### Calculated Poisson's ratio, longitudinal speed of sound, volume per atom and elastic constant C13 of crystals of space group P-6m2

This table holds calculated Poisson's ratio, longitudinal speed of sound, volume per atom and elastic constant C13 for 15 crystals of space group P-6m2. The method was MACE-MPA-0, and the program was MACE 0.3.16.

| crystal | Poisson's ratio | longitudinal speed of sound (km/s) | volume per atom (Å³) | C13 (GPa) |
|---|---|---|---|---|
| Rb3K3Bi2 | 0.3452 | 2.114 | 49.8 | 4.43 |
| AgSn3 | 0.4658 | 2.683 | 25.3 | 47.29 |
| Na3BrCl2 | 0.3312 | 3.552 | 25.1 | 6.93 |
| Lu3YZr4Hf8 | 0.2819 | 3.566 | 24.2 | 42.42 |
| Y2GaInS6 | 0.3898 | 4.817 | 24.1 | 56.38 |
| CdCu2Sn | 0.3943 | 3.367 | 19.2 | 48.82 |
| W2P3 | 0.3402 | 5.805 | 15.5 | 176.18 |
| NiAgRu6 | 0.3189 | 5.989 | 13.8 | 176.86 |
| Sc2CdSnO6 | 0.4151 | 5.214 | 13.6 | 79.49 |
| AlGaW4C2 | 0.3125 | 5.022 | 13.2 | 172.78 |
| Y2ScAlO6 | 0.3088 | 7.323 | 13.0 | 117.36 |
| HfCo6Si2Ge4 | 0.2825 | 5.942 | 12.9 | 104.09 |
| Mn6PdIr | 0.0172 | 3.934 | 12.5 | −28.29 |
| Co2CuRu | 0.2955 | 5.575 | 12.1 | 97.72 |
| HfNb5N6 | 0.2758 | 7.977 | 11.0 | 243.95 |

Top of the range in Poisson's ratio: AgSn3, 0.4658. Bottom: Mn6PdIr, 0.0172. A larger volume per atom usually goes with a higher Poisson's ratio in this table. Compare Na3BrCl2 and Sc2CdSnO6. Na3BrCl2 has the larger volume per atom, 25.1 Å³ against 13.6 Å³. Its Poisson's ratio, 0.3312, is still lower than the 0.4151 of Sc2CdSnO6. One more exception concerns Lu3YZr4Hf8 and NiAgRu6. The volume per atom is 24.2 Å³ for Lu3YZr4Hf8 and 13.8 Å³ for NiAgRu6, so it is larger for Lu3YZr4Hf8. The Poisson's ratio is 0.2819 for Lu3YZr4Hf8 and 0.3189 for NiAgRu6. So Lu3YZr4Hf8 has the lower Poisson's ratio here as well. Mean Poisson's ratio: 0.4251 for the 3 crystals that contain tin, 0.2916 for the others.